# Electron affinity and band gap in a set of films with (100) faces that contain oxygen

We list 8 films with (100) faces that contain oxygen in the table below. Each row shows the electron affinity and band gap of one crystal. These values were computed with r2SCAN in the unnamed plane-wave code. The structures used here were not relaxed with the same method. Their relaxation had been done with PBE.

| crystal | crystal structure | film | electron affinity (eV) | band gap (eV) |
|---|---|---|---|---|
| MgZn3Cd2O6(100) | C2 | 15.2 Å | 4.7 | 1.17 |
| SnO2(100) | P4_2/nmc | 10.8 Å | 6.2 | 0.76 |
| TiVO4(100) | Pmn2_1 | 5.8 Å | 4.7 | 0.26 |
| KLaHf2O6(100) | Imm2 | 5.9 Å | 1.6 | 3.94 |
| Sr4As2O(100) | I4/mmm | 4.9 Å | 1.8 | 0.95 |
| TiWO5(100) | Pmn2_1 | 5.7 Å | 5.2 | 2.20 |
| HfWO4(100) | Pmn2_1 | 6.1 Å | 3.3 | 0.35 |
| In3Cu5O4(100) | P2 | 4.5 Å | 3.9 | 0.52 |

Knowing the electron affinity of a crystal here says little about its band gap. The band gap ranges from 0.26 eV for TiVO4(100) to 3.94 eV for KLaHf2O6(100).